## Minimum direct gap and ionisation energy for a set of films that contain silicon

Calculations with HSE06 in VASP provided the minimum direct gap and ionisation energy of 10 films that contain silicon, which are summarized in the table below. Before these calculations, all structures were relaxed with PBEsol.

| crystal | crystal structure | film | minimum direct gap (eV) | ionisation energy (eV) |
|---|---|---|---|---|
| SiO2(110) | – | 12 Å, O at the surface | 5.817 | 9.27 |
| SiC(110) | zinc blende | 9.2 Å, H-capped | 2.979 | 5.75 |
| SiSnC(11-20) | P3m1 | 3.6 Å | 1.876 | 5.55 |
| Si3SnC4(11-20) | P3m1 | 8.0 Å | 1.331 | 5.52 |
| SiGe(11-20) | P3m1 | 5.9 Å, H-capped | 2.189 | 5.16 |
| Si2Ge3Sn(100) | I-4m2 | 4.0 Å, H-capped | 2.198 | 5.09 |
| Si2Ge(100) | C2/m | 17.5 Å, H-capped | 1.524 | 4.93 |
| TiSiC2(11-20) | R3m | 7.9 Å | 1.594 | 4.68 |
| SiGe3(010) | Imm2 | 13.1 Å, H-capped | 1.064 | 4.66 |
| CaMgSi(010) | – | 9 Å, Mg at the surface | 0.735 | 3.46 |

The minimum direct gap ranges from 0.735 eV for CaMgSi(010) to 5.817 eV for SiO2(110). There is a general tendency for the ionisation energy to be higher in crystals whose minimum direct gap is larger. Against this trend, Si2Ge3Sn(100) has a larger minimum direct gap than SiSnC(11-20) (2.198 eV versus 1.876 eV), and still the ionisation energy of Si2Ge3Sn(100) is lower: 5.09 eV against 5.55 eV.